For 10 crystals of space group I4/mmm, densities of states near the Fermi level were calculated with SIESTA 5.4.2 at the WC level, and the results are collected below. All structures come from an earlier relaxation with r2SCAN. Mean atomic masses were taken from the formulas, not from the calculations.

```
crystal     DOS within 0.2 eV of the Fermi level (states/eV per atom)  mean atomic mass (u)
La2CuO4                                                           0.2                    58
HfNb2N3                                                           0.4                    68
Hf2NbN3                                                           0.3                    82
ZrHf3N4                                                           0.3                    85
Al3W2                                                             0.5                    90
W2Si3                                                             0.6                    90
Nb8Ru                                                             0.9                    94
VRh8                                                              1.1                    97
InAg4Sn2Sb                                                        0.5                   113
LaOs2Si2                                                          0.5                   115
```

For density of states near the Fermi level, the range runs from 0.2 states/eV per atom for La2CuO4 up to 1.1 states/eV per atom for VRh8. Crystals with a higher mean atomic mass mostly have a higher density of states near the Fermi level as well, though not in every case. Against this trend, LaOs2Si2 has a higher mean atomic mass than Nb8Ru (115 u and 94 u), but its density of states near the Fermi level of 0.5 states/eV per atom is lower than the 0.9 states/eV per atom of Nb8Ru. The 3 crystals that contain nitrogen have a mean density of states near the Fermi level of 0.3 states/eV per atom, and the others one of 0.6 states/eV per atom.